### Crystals of space group P4/mmm that contain oxygen: densities of states near the Fermi level

The table lists densities of states near the Fermi level for 8 crystals of space group P4/mmm that contain oxygen, calculated with SCAN in VASP. All geometries come from a prior relaxation with r2SCAN. The mean atomic mass is derived from the composition alone, not from the calculations.

```
crystal,mean atomic mass (u),DOS within 0.2 eV of the Fermi level (states/eV per atom)
SrAl2PbO6,44.5,0.53
SrNb2PbO6,57.7,0.32
TaPb2SbO6,81.3,0.20
NbPb2BiO6,81.2,0.19
KLaRu2O6,47.6,0.19
NaLaRu2O6,46.0,0.18
Ca2TaSbO6,47.9,0.16
Ba2TaSbO6,67.3,0.11
```

Of all entries, SrAl2PbO6 reaches the highest density of states near the Fermi level (0.53 states/eV per atom), while Ba2TaSbO6 has the lowest (0.11 states/eV per atom). Sorting by density of states near the Fermi level gives no recognizable pattern in mean atomic mass. For the remaining entries the mean density of states near the Fermi level is 0.16 states/eV per atom, against 0.31 states/eV per atom for the 4 that contain lead.